**Computed formation energy, Poisson's ratio and elastic constant C44 for a set of crystals that contain indium**

Calculated formation energy, Poisson's ratio and elastic constant C44 are given below for 10 crystals that contain indium. All values were obtained with PET-MAD-S 1.6 using UPET 0.3.1.

```
crystal              formation energy (eV/atom)  Poisson's ratio  C44 (GPa)
Y2ScInN4 (I-4m2)                          −1.51            0.235      114.0
Y2Sc4InN7 (R3m)                           −1.80            0.206      118.9
In4Sb2AsP (P3m1)                          −0.26            0.296       20.3
YIn3 (Cu3Au type)                         −0.54            0.285       31.6
La2MgInAg4 (P4/mmm)                       −0.33            0.454        4.9
Al2GaInSe6 (R3)                           −0.72            0.328       22.3
In4Se3S3 (R32)                            −0.69            0.364       16.6
Sc3In2N5 (R-3m)                           −1.31            0.237       99.8
InAgAuSn (P3m1)                           −0.09            0.420       23.9
In4AsP3 (P-43m)                           −0.37            0.303       38.6
```

In terms of formation energy, InAgAuSn comes top with −0.09 eV/atom and Y2Sc4InN7 bottom with −1.80 eV/atom. Crystals with a higher Poisson's ratio generally have a higher formation energy as well, though not without exception.

Compare In4Se3S3 and In4Sb2AsP: the Poisson's ratio is higher for In4Se3S3 (0.364 as opposed to 0.296), yet the formation energy of In4Se3S3 is lower, at −0.69 eV/atom against −0.26 eV/atom. Another exception is Al2GaInSe6, whose Poisson's ratio of 0.328 is higher than the 0.285 of YIn3, while its formation energy of −0.72 eV/atom is nonetheless lower than that of YIn3, which is −0.54 eV/atom.